We ran MEAM calculations in LAMMPS 22 Jul 2025 on 7 films with (010) faces that contain cobalt, and the table shows the resulting surface energy and mean nearest-neighbour distance.

```
crystal        crystal structure    film  surface energy (J/m²)  mean nearest-neighbour distance (Å)
Al6Co(010)                  Immm   3.8 Å                  0.865                                2.493
Fe3Co2Ni(010)               Cmmm  17.5 Å                  2.268                                2.455
Al3CoNi2(010)             P2_1/m   6.0 Å                  1.490                                2.437
Fe3Co(010)                  Cmmm   7.9 Å                  2.291                                2.430
Fe2Co(010)                  Fmmm   6.0 Å                  2.284                                2.423
FeCo(010)                   Cmme   7.9 Å                  2.233                                2.411
Fe5Co(010)                  Cmmm   4.0 Å                  2.307                                2.409
```

Of all the crystals in the table, Fe5Co(010) has the highest surface energy at 2.307 J/m², while Al6Co(010) has the lowest at 0.865 J/m². There is a general tendency for the mean nearest-neighbour distance to be smaller in crystals whose surface energy is higher, with some exceptions. Fe3Co(010) and FeCo(010) break the pattern: Fe3Co(010) has the higher surface energy of the two (2.291 J/m² versus 2.233 J/m²), and still its mean nearest-neighbour distance (2.430 Å) is larger than that of FeCo(010) (2.411 Å).